# Calculated maximum shift of a host atom, maximum gap near the Fermi level and outward shift of the neighbours of point defects in crystals that contain barium

For 6 point defects in crystals that contain barium, I computed the maximum shift of a host atom, maximum gap near the Fermi level and outward shift of the neighbours with GPAW 26.7.0 at the PBEsol level, and the results are collected in the following table.

```
crystal   crystal structure                                                                  defect  max. shift of a host atom (Å)  max. gap near the Fermi level (eV)  mean outward shift of neighbours (Å)
BaGa4Se7                 Pc                              Se vacancy (site 4 of 7), cell of 23 atoms                            0.7                                0.56                                -0.228
BaSnF4                    –                                     Sn vacancy, sheet, cell of 23 atoms                            0.5                                2.37                                 0.187
BaI2                  P-62m                              Ba vacancy (site 2 of 2), cell of 26 atoms                            0.3                                3.16                                 0.090
BaSe                 I4/mmm  Ba vacancy, −0.75% biaxial strain in the (001) plane, cell of 31 atoms                            0.1                                1.96                                 0.125
BaSrF4               P4/mmm                                     Sr-on-Ba antisite, cell of 24 atoms                            0.1                                6.35                                -0.087
BaClF                P4/nmm                                            Cl vacancy, cell of 23 atoms                            0.0                                4.30                                -0.007
```

- The maximum gap near the Fermi level ranges from 0.56 eV for the Se vacancy in BaGa4Se7 to 6.35 eV for the Sr-on-Ba antisite in BaSrF4.
- Where one crystal has a larger maximum shift of a host atom than another, its maximum gap near the Fermi level is in most cases smaller.
- Compared with the Ba vacancy in BaSe, the Ba vacancy in BaI2 has a larger maximum shift of a host atom, 0.3 Å against 0.1 Å. Its maximum gap near the Fermi level, however, is larger: 3.16 eV for the Ba vacancy in BaI2 and 1.96 eV for the Ba vacancy in BaSe.
- The mean maximum gap near the Fermi level is 4.34 eV for the 3 crystals that contain fluorine and 1.89 eV for the others.